Listed here are 7 point defects in crystals that contain phosphorus and their density of states near the Fermi level, change in volume per atom and distance to the site's neighbours, each value calculated by GPAW 26.7.0 with PBE.

```json
[
  {"crystal": "NbP", "crystal structure": "WC type", "defect": "25% Cr, +1.5% biaxial strain in the (0001) plane", "DOS within 0.4 eV of the Fermi level (states/eV per atom)": 0.442, "change in volume (%)": -3.4, "mean distance to neighbours (Å)": 2.4776},
  {"crystal": "Sc2PCl3", "crystal structure": "P4/mmm", "defect": "S-doped, cell of 24 atoms", "DOS within 0.4 eV of the Fermi level (states/eV per atom)": 0.229, "change in volume (%)": -0.4, "mean distance to neighbours (Å)": 2.6658},
  {"crystal": "Nb4AsP3", "crystal structure": "C2", "defect": "6.25% Hf", "DOS within 0.4 eV of the Fermi level (states/eV per atom)": 0.318, "change in volume (%)": 0.8, "mean distance to neighbours (Å)": 2.6149},
  {"crystal": "MoP2", "crystal structure": "Cmc2_1", "defect": "Sn-doped, cell of 36 atoms", "DOS within 0.4 eV of the Fermi level (states/eV per atom)": 0.231, "change in volume (%)": 1.9, "mean distance to neighbours (Å)": 2.4342},
  {"crystal": "Mn2P", "crystal structure": "P-62m", "defect": "16.7% As", "DOS within 0.4 eV of the Fermi level (states/eV per atom)": 0.891, "change in volume (%)": 2.5, "mean distance to neighbours (Å)": 2.4148},
  {"crystal": "Fe2P", "crystal structure": "P4/nmm", "defect": "25% Mn", "DOS within 0.4 eV of the Fermi level (states/eV per atom)": 0.956, "change in volume (%)": 2.8, "mean distance to neighbours (Å)": 2.3122},
  {"crystal": "LiCu2P2", "crystal structure": "I4/mmm", "defect": "25% S", "DOS within 0.4 eV of the Fermi level (states/eV per atom)": 0.213, "change in volume (%)": 3.0, "mean distance to neighbours (Å)": 2.4252}
]
```

On the whole, distance to the site's neighbours runs against change in volume per atom: the larger the change in volume per atom, the smaller the distance to the site's neighbours, with exceptions. S-doped Sc2PCl3 and NbP with 25% Cr go against this: S-doped Sc2PCl3 has the larger change in volume per atom (−0.4 % against −3.4 %) but the larger distance to the site's neighbours (2.6658 Å against 2.4776 Å). Change in volume per atom is largest for LiCu2P2 with 25% S (3.0 %) and smallest for NbP with 25% Cr (−3.4 %).